# Calculated density of states near the Fermi level and Fermi velocity of crystals of space group I4/mmm

The table below lists the density of states near the Fermi level and Fermi velocity of 8 crystals of space group I4/mmm, calculated with LDA in Elk. Prior to the calculations, each structure was relaxed with PBE+D3(BJ). Unlike the other columns, the mean atomic mass is taken from the formula rather than calculated.

```
crystal,DOS within 0.2 eV of the Fermi level (states/eV per atom),mean Fermi velocity (×10⁵ m/s),mean atomic mass (u)
WGe2,0.30,4.708,109.7
PdP2,0.53,5.500,56.1
MoAs2,0.68,5.569,81.9
WP2,0.56,6.774,81.9
PdPb2,0.60,7.885,173.6
PdAs2,0.41,7.894,85.4
NbAs2,0.47,8.147,80.9
TaAs2,0.44,9.006,110.3
```

In this set, knowing the density of states near the Fermi level of a crystal says little about its mean atomic mass. The highest density of states near the Fermi level in the table belongs to MoAs2 (0.68 states/eV per atom), the lowest to WGe2 (0.30 states/eV per atom).